**Bulk modulus, elastic constant C33 and elastic constant C13 of crystals that contain scandium**

This table covers 17 crystals that contain scandium. For each crystal it gives the bulk modulus, elastic constant C33 and elastic constant C13. The values come from calculations with PET-MAD-S 1.6, run in UPET 0.3.1.

```
crystal        structure  bulk modulus (GPa)  C33 (GPa)  C13 (GPa)
Sc2PBr3           P4/mmm                60.9        169       9.79
NaSc2AgTe2Se2     P4/mmm                65.9        149      32.23
ScHfH4              R-3m                99.9        203      45.47
ScAlIn4As5N         P3m1                65.4        126      45.75
Sc2CS                R3m                79.0        158      49.37
NaSc2AgSe4        P4/mmm                81.3        212      49.50
Sc4Te2Se            R-3m                69.0        103      55.27
ScGaP2              R-3m               101.4        181      67.07
ScCu2             I4/mmm               100.0        172      77.92
YSc2InN4             R3m               176.2        367      81.12
Sc2AlN3            P-3m1               214.1        484      82.41
Sc3GaN4             R-3m               214.8        430      96.93
LaScInN3            I4mm               135.4        188      98.56
YSc2InN4            P4mm               168.9        265     104.17
Sc4GaN5             I4/m               198.0        368     106.05
ScInN2            P4/nmm               191.8        309     131.64
ScAl2GaN4           P4mm               231.4        380     149.76
```

Crystals with a higher bulk modulus mostly have a higher elastic constant C13 as well. ScHfH4 and Sc4Te2Se form an exception. ScHfH4 has the higher bulk modulus of the two, with 99.9 GPa against 69.0 GPa. Its elastic constant C13, however, is lower, with 45.47 GPa against 55.27 GPa. The tendency also fails for Sc2AlN3 and YSc2InN4 (P4mm). Here Sc2AlN3 has a higher bulk modulus (214.1 GPa versus 168.9 GPa). Its elastic constant C13, however, is lower (82.41 GPa versus 104.17 GPa). No crystal in the table has an elastic constant C13 above that of ScAl2GaN4, which is 149.76 GPa. None has an elastic constant C13 below that of Sc2PBr3, which is 9.79 GPa.